# Band gaps of crystals that contain magnesium

This table gives calculated values of the band gaps for 10 crystals that contain magnesium, obtained with WC in FLEUR. The crystal structures were relaxed beforehand with PBE+D3(BJ). The mean atomic mass is obtained from the formula alone and is not an outcome of the calculations.

| crystal | band gap (eV) | mean atomic mass (u) |
|---|---|---|
| MgBr2 (CdI2 type) | 4.3 | 61.4 |
| MgF2 (CdI2 type) | 6.8 | 20.8 |
| Mg2PbI6 (R3m) | 2.4 | 113.0 |
| Mg2ZnCl6 (C2/m) | 4.5 | 36.3 |
| MgI2 (CdI2 type) | 3.5 | 92.7 |
| Mg2ZnCdCl8 (P-1) | 4.0 | 42.5 |
| MgZnCl4 (C2/m) | 4.3 | 38.6 |
| MgCdCl4 (C2/m) | 3.8 | 46.4 |
| MgHgI4 (P2_1/m) | 1.5 | 122.1 |
| MgIBr (P3m1) | 3.1 | 77.0 |

There is a general tendency for the band gap to be smaller where the mean atomic mass is higher. MgBr2 and Mg2ZnCdCl8 run against this tendency. Although the mean atomic mass of MgBr2 is higher, 61.4 u as against 42.5 u, its band gap (4.3 eV) is larger than that of Mg2ZnCdCl8 (4.0 eV).

Of the crystals in the table, 4 contain iodine. Their mean band gap is 2.6 eV, against 4.6 eV for the remaining crystals. No crystal in the table exceeds the band gap of MgF2, which is 6.8 eV, and none falls below that of MgHgI4, which is 1.5 eV.